Calculated Fermi velocity, formation energy and volume per atom: crystals that contain platinum

The table below collects the Fermi velocity, formation energy and volume per atom for 7 crystals that contain platinum, computed with PBEsol in VASP. The mean atomic mass column isn't a calculated result, since it simply follows from the formula.

| crystal | structure | mean atomic mass (u) | mean Fermi velocity (×10⁵ m/s) | formation energy (eV/atom) | volume per atom (Å³) |
|---|---|---|---|---|---|
| Ni2PdPt | P2/m | 104.7 | 2.585 | 0.00 | 12.8 |
| PtSe | zinc blende | 137.0 | 6.517 | 0.08 | 22.1 |
| PtIrSiGe | P4mm | 122.0 | 5.190 | -0.45 | 14.6 |
| TiNiPt | Imm2 | 100.5 | 3.171 | -0.70 | 13.5 |
| Pt3Re | I4/mmm | 192.9 | 5.204 | -0.06 | 14.7 |
| PtSb2 | P-3m1 | 146.2 | 9.197 | -0.35 | 23.2 |
| Au3Pt | P-6m2 | 196.5 | 9.124 | 0.03 | 16.5 |

If we look down the volume per atom column, PtSb2 has the largest volume per atom, 23.2 Å³, while Ni2PdPt has the smallest volume per atom, 12.8 Å³. Broadly, crystals with a larger volume per atom also have a higher Fermi velocity, though not every pair follows this. One exception is PtSe against Au3Pt: PtSe has the larger volume per atom (22.1 Å³ against 16.5 Å³), yet its Fermi velocity is lower, 6.517 ×10⁵ m/s against 9.124 ×10⁵ m/s.